Listed below are 7 point defects in crystals that contain fluorine together with their distance to the site's neighbours, gap between filled and empty levels and maximum atomic spin moment, as calculated in VASP at the r2SCAN level.

| crystal | crystal structure | defect | mean distance to neighbours (Å) | gap between filled and empty levels (eV) | max. spin moment of an atom (μB) |
|---|---|---|---|---|---|
| AgAuF4 | I4/mcm | Pb-doped, cell of 24 atoms | 2.51 | 0.00 | 0.166 |
| NaHF2 | R-3m | Pb-doped, cell of 32 atoms | 2.61 | 0.97 | 0.302 |
| BaBrF | P4/nmm | Se-doped, cell of 24 atoms | 3.40 | 0.82 | 0.504 |
| Cs2SiF6 | Fm-3m | B-doped, cell of 36 atoms | 1.61 | 0.00 | 0.158 |
| Sr3AlO4F | I4/mcm | Ge-doped, cell of 36 atoms | 1.91 | 0.38 | 0.191 |
| BaClF | P4/nmm | 12.5% O | 2.67 | 1.62 | 0.712 |
| BeF2 | P3_121 | 16.7% O | 1.61 | 2.16 | 0.748 |

The maximum atomic spin moment ranges from 0.158 μB for B-doped Cs2SiF6 up to 0.748 μB for BeF2 with 16.7% O. There is a tendency, rather than a strict rule, for a larger gap between filled and empty levels to accompany a larger maximum atomic spin moment. One case running against this is Pb-doped NaHF2, whose gap between filled and empty levels (0.97 eV) exceeds that of Se-doped BaBrF (0.82 eV) while its maximum atomic spin moment (0.302 μB) is smaller than that of Se-doped BaBrF (0.504 μB).